### Crystals that contain palladium: degree of spin polarisation near the Fermi level and net spin moment per atom

This table gives 10 crystals that contain palladium with their degree of spin polarisation near the Fermi level and net spin moment per atom, calculated in VASP with PBE. Before these runs, each structure was relaxed with PBEsol. The mean atomic mass is fixed by the formula and is not a result of the runs.

```
crystal            degree of spin polarisation (%)  net moment per atom (μB)  mean atomic mass (u)
CoPd6Pt (R-3m)                               22.59                      0.37                   112
NiPd3 (P6_3/mmc)                             67.32                      0.48                    94
CoNiPd2 (Cm)                                 74.80                      0.80                    83
NiPd (R-3m)                                  76.29                      0.50                    83
CoCuPd (P-3m1)                               62.45                      0.62                    76
CoNiPd (P3m1)                                71.64                      0.91                    75
Fe3CoPd2 (P3m1)                              62.77                      1.71                    73
Co2Pd4Si3 (Amm2)                             21.01                      0.09                    70
Co3Pd3Si2Ge (P-6)                            49.42                      0.21                    69
Co5PdSiGe2 (Amm2)                            45.76                      0.46                    64
```

The degree of spin polarisation near the Fermi level of NiPd, 76.29 %, is the highest in the table. That of Co2Pd4Si3, 21.01 %, is the lowest. A larger net spin moment per atom generally goes with a higher degree of spin polarisation near the Fermi level here, though not in every case. Compare Fe3CoPd2 and NiPd. Fe3CoPd2 has a larger net spin moment per atom (1.71 μB vs 0.50 μB), but its degree of spin polarisation near the Fermi level is lower: 62.77 % vs 76.29 %. Crystals that contain nickel (4 of them) average 72.51 % in degree of spin polarisation near the Fermi level. The others average 44.00 %.